For 6 hafnium-doped crystals, the distance to the site's neighbours and change in volume per atom were calculated with PBEsol in Quantum ESPRESSO. The results are given in the following table.

| crystal | crystal structure | defect | mean distance to neighbours (Å) | change in volume (%) |
|---|---|---|---|---|
| Ti5Si3 | P6_3/mcm | Hf-doped, cell of 48 atoms | 2.653 | 0.93 |
| ZrCdP2 | P3m1 | Hf-doped, cell of 36 atoms | 2.621 | -0.02 |
| WMo2 | I4/mmm | Hf-doped, cell of 27 atoms | 2.765 | 0.91 |
| Zr3Ti2Si3 | P6_3/mcm | Hf-doped, cell of 32 atoms | 2.745 | 1.04 |
| GaIn3N4 | P-43m | Hf-doped, cell of 32 atoms | 2.062 | 0.39 |
| Ti3Al | P6_3/mmc | Hf-doped, cell of 24 atoms | 2.885 | 1.45 |

The largest change in volume per atom in the table belongs to Hf-doped Ti3Al (1.45 %). The smallest belongs to Hf-doped ZrCdP2 (-0.02 %). The data indicate that change in volume per atom and distance to the site's neighbours tend to increase together. A larger change in volume per atom is mostly accompanied by a larger distance to the site's neighbours.

This does not hold for Hf-doped Ti5Si3 and Hf-doped WMo2. The change in volume per atom is 0.93 % for Hf-doped Ti5Si3 and 0.91 % for Hf-doped WMo2, whereas the distance to the site's neighbours is 2.653 Å for Hf-doped Ti5Si3 and 2.765 Å for Hf-doped WMo2, so that the distance to the site's neighbours of Hf-doped Ti5Si3 is smaller. For the 3 crystals in the table that contain titanium, the mean change in volume per atom amounts to 1.14 %. The remaining crystals average 0.43 %.